## Crystals that contain oxygen: volume per atom and density

This table contains 10 crystals that contain oxygen. Their volume per atom and density were not taken from experiment but calculated with revPBE+D3 in VASP. The mean atomic mass is not a calculated result but follows directly from the chemical formula.

```
crystal  structure  volume per atom (Å³)  density (g/cm³)  mean atomic mass (u)
Al2O3          R-3                  9.03              3.8                    20
NiO      rock salt                  9.32              6.7                    37
MgO2          Pa-3                  9.78              3.2                    19
TiO2          C2/m                 11.05              4.0                    27
SnO2        rutile                 12.49              6.7                    50
Cu2O         Pn-3m                 13.27              6.0                    48
BaTiO3        P4mm                 13.34              5.8                    47
CdO      rock salt                 13.90              7.7                    64
WO3         P4/nmm                 14.34              6.7                    58
BiClO       P4/nmm                 19.44              7.4                    87
```

- The volume per atom ranges from 9.03 Å³ for Al2O3 to 19.44 Å³ for BiClO.
- A tendency is seen for the mean atomic mass to be higher where the volume per atom is larger.
- An exception to this tendency is BaTiO3: its volume per atom is larger than that of SnO2 (13.34 Å³ against 12.49 Å³), yet its mean atomic mass is lower (47 u against 50 u).